## Density, formation energy and volume per atom of crystals that contain silicon

Using PBEsol in Quantum ESPRESSO, we calculated the density, formation energy and volume per atom of 9 crystals that contain silicon, and the results are listed below. Unlike the other columns, the mean atomic mass comes straight from the formula rather than from the calculations.

```
crystal,density (g/cm³),formation energy (eV/atom),volume per atom (Å³),mean atomic mass (u)
Si2GeN4 (spinel),5.0,-0.89,8.792,26.4
Si2SnCO8 (Pmmm),4.9,-1.36,8.853,26.2
Si4GeSnN8 (Pm),4.2,-0.76,11.621,29.7
CuRuSi2 (P4/mmm),7.3,-0.21,12.608,55.2
NiSi (rock salt),5.6,-0.02,12.848,43.4
SnSiO3 (Cm),4.8,-2.02,13.356,39.0
Si5Ge3PbC3 (P3m1),5.4,0.14,15.470,50.1
HfWSi (Ima2),13.5,-0.48,16.004,130.1
Si5Ge3Sn2 (R3m),4.2,0.11,23.488,59.6
```

A larger volume per atom mostly comes with a higher mean atomic mass in this table, though not in every case. Exceptions exist. For SnSiO3, the volume per atom is 13.356 Å³ and the mean atomic mass 39.0 u, for CuRuSi2 they are 12.608 Å³ and 55.2 u, so the volume per atom of SnSiO3 is larger while its mean atomic mass is lower. The largest volume per atom in the table belongs to Si5Ge3Sn2 (23.488 Å³). The smallest volume per atom belongs to Si2GeN4 (8.792 Å³).